### Crystals of two elements: calculated density, volume per atom and band gap

Calculations with r2SCAN in VASP 6.6.1 supply the density, volume per atom and band gap of the 10 crystals of two elements gathered in the following table.

| crystal | structure | density (g/cm³) | volume per atom (Å³) | band gap (eV) |
|---|---|---|---|---|
| BP | zinc blende | 3.0 | 11.6 | 1.47 |
| RbBr | NiAs type | 3.3 | 41.4 | 4.84 |
| CsH | I4/mmm | 3.4 | 32.4 | 2.65 |
| ZrS2 | fluorite | 4.2 | 20.4 | 0.13 |
| InP | P6/mmm | 5.1 | 23.7 | 0.00 |
| CdTe | R3m | 5.7 | 35.2 | 1.71 |
| PbSe | wurtzite | 6.6 | 36.0 | 1.48 |
| TlCl | CsCl type | 7.1 | 28.2 | 2.51 |
| Yb2F | I4/mmm | 9.0 | 22.6 | 0.00 |
| BBi | NiAs type | 9.8 | 18.7 | 0.00 |

As a rule, the band gap tends to be larger where the volume per atom is larger. An exception appears with InP and BP. Although InP has the larger volume per atom (23.7 Å³ against 11.6 Å³), its band gap of 0.00 eV is smaller than the 1.47 eV of BP. A further exception is found for PbSe and CsH. PbSe has the larger volume per atom (36.0 Å³ against 32.4 Å³), yet its band gap of 1.48 eV is smaller than the 2.65 eV of CsH.